**Calculated net spin moment per atom and Young's modulus of crystals of three elements**

The following table gives the net spin moment per atom and Young's modulus of 6 crystals of three elements, as calculated in VASP 6.6.1 with PBEsol.

```
crystal	structure	net moment per atom (μB)	Young's modulus (GPa)
Fe3PdN	Pm-3m	1.587	256
CoNiPd2	Pmm2	0.795	215
NbMnO4	Cmmm	0.667	194
Ga4CoIr3	Im-3m	0.054	156
MgCuO2	P-4m2	0.235	113
MnBe3Se4	P-43m	0.625	86
```

At the upper end of the net spin moment per atom values is Fe3PdN, with 1.587 μB. At the lower end is Ga4CoIr3, with 0.054 μB. The Young's modulus and the net spin moment per atom mostly move in the same direction. A crystal with a higher Young's modulus usually also has a larger net spin moment per atom. Compare Ga4CoIr3 and MnBe3Se4: the Young's modulus is higher for Ga4CoIr3 (156 GPa as opposed to 86 GPa), yet the net spin moment per atom of Ga4CoIr3 is smaller, at 0.054 μB against 0.625 μB.